## Table of band gaps for crystals of three elements

The values of band gaps shown here for 7 crystals of three elements come from HSEsol calculations carried out in VASP. The geometries used here come from an earlier relaxation with PBEsol. The mean atomic mass is not a calculated result. It follows directly from the chemical formula.

```
crystal	structure	mean atomic mass (u)	band gap (eV)
HfSnO4	P-42_1m	60	4.261
RbMgH3	cubic perovskite	23	3.159
Sc2SO2	I4/mmm	31	2.679
ZnCdSe2	P3m1	84	1.655
Ga2AsP	P3m1	61	1.526
Cd2HgTe3	P3m1	135	0.706
Ga3In2Sb5	I-4m2	105	0.533
```

The band gap ranges from 0.533 eV for Ga3In2Sb5 up to 4.261 eV for HfSnO4. Crystals with a larger band gap mostly show a lower mean atomic mass, with some exceptions. This does not hold for HfSnO4 and RbMgH3. The band gap of HfSnO4 is larger (4.261 eV against 3.159 eV), but its mean atomic mass of 60 u is higher than the 23 u of RbMgH3.